Mean nearest-neighbour distance and density of states near the Fermi level computed for films that contain boron

The table lists mean nearest-neighbour distance and density of states near the Fermi level for 9 films that contain boron, calculated with PBE in Quantum ESPRESSO 7.5.

| crystal | crystal structure | film | mean nearest-neighbour distance (Å) | DOS within 0.2 eV of the Fermi level (states/eV per atom) |
|---|---|---|---|---|
| ReWB(110) | Fmmm | 8.1 Å | 2.27 | 0.730 |
| V3B2(100) | P4/mbm | 8.6 Å | 2.04 | 0.704 |
| Mn3CoB4(001) | – | 8 Å, Co at the surface | 1.92 | 0.645 |
| FeB(001) | Pnma | 6.0 Å | 1.89 | 0.626 |
| VB(001) | – | 9 Å, V at the surface | 1.97 | 0.458 |
| GaBP2(0001) | – | 13 Å, B at the surface | 2.26 | 0.449 |
| V2B3(001) | Cmcm | 7.5 Å | 1.92 | 0.406 |
| LiScBC2(110) | – | 9 Å, Li at the surface | 1.72 | 0.372 |
| ScGaBC2(110) | – | 9 Å, Ga at the surface | 1.75 | 0.335 |

The data show a tendency for a higher density of states near the Fermi level to go with a larger mean nearest-neighbour distance. Mn3CoB4(001) and GaBP2(0001) deviate from this tendency. Mn3CoB4(001) has the higher density of states near the Fermi level of the two (0.645 states/eV per atom against 0.449 states/eV per atom), yet its mean nearest-neighbour distance is smaller than that of GaBP2(0001) (1.92 Å against 2.26 Å). Of all entries, ReWB(110) has the highest density of states near the Fermi level, 0.730 states/eV per atom, and ScGaBC2(110) the lowest, 0.335 states/eV per atom.